For 10 crystals of space group C2 I calculated the density, formation energy and volume per atom with r2SCAN, using the unnamed plane-wave code, and collected the results below.

\begin{tabular}{lrrr}
\hline
crystal & density (g/cm³) & formation energy (eV/atom) & volume per atom (Å³) \\
\hline
YSc2Al2GaN6 & 5.0 & -1.393 & 10.7 \\
Ti2Si3Ge & 4.8 & -0.476 & 14.4 \\
Si6GeSnO16 & 2.9 & -2.651 & 14.9 \\
HfNiSi2Ge2 & 7.8 & 0.030 & 15.5 \\
Ga3InB2P6 & 4.2 & -0.331 & 17.7 \\
Zn6TeS5 & 4.5 & -0.894 & 20.9 \\
AlGa2Ag3Se6 & 5.4 & -0.573 & 24.7 \\
Cd6TeS5 & 5.0 & -0.766 & 26.8 \\
Hg6TeS5 & 7.5 & -0.211 & 27.4 \\
Sn9Pb & 7.5 & 0.119 & 28.1 \\
\hline
\end{tabular}

There is a rough trend. A higher formation energy usually comes with a higher density. Compare Ga3InB2P6 and YSc2Al2GaN6: Ga3InB2P6 has a formation energy of -0.331 eV/atom and YSc2Al2GaN6 one of -1.393 eV/atom, so Ga3InB2P6 has the higher formation energy. Its density is lower, though: 4.2 g/cm³ for Ga3InB2P6, 5.0 g/cm³ for YSc2Al2GaN6. Zn6TeS5 -0.894 eV/atom, Cd6TeS5 -0.766 eV/atom, Hg6TeS5 -0.211 eV/atom: a step down the group each time, and each time a rise in the formation energy. The highest formation energy belongs to Sn9Pb (0.119 eV/atom), the lowest to Si6GeSnO16 (-2.651 eV/atom).